# A table of minimum optical phonon frequency, elastic constant C44, volume per atom and elastic constant C13 for crystals that contain gold

Here, 6 crystals that contain gold are listed with their minimum optical phonon frequency, elastic constant C44, volume per atom and elastic constant C13. Each value was computed with SevenNet-0 in SevenNet.

```
crystal          min. optical phonon at Γ (cm⁻¹)  C44 (GPa)  volume per atom (Å³)  C13 (GPa)
AlAuSe2 (R3m)                               30.1          4                 26.74       15.2
GaAuTeSe (R3m)                              32.2          5                 28.73       29.8
AuBS2 (P3m1)                                47.6          1                 15.96      101.9
Nb2Au3 (I4/mmm)                             53.6         48                 17.91      177.9
InAu2Pd (I-4m2)                             60.9         15                 18.04      120.9
AlCoAu (P3m1)                               84.1         48                 14.38      106.9
```

When the elastic constant C44 is higher, the elastic constant C13 is usually higher too. One exception can be seen when AlAuSe2 is compared with AuBS2. AlAuSe2 has the higher elastic constant C44, 4 GPa against 1 GPa. But its elastic constant C13 is lower, 15.2 GPa against 101.9 GPa.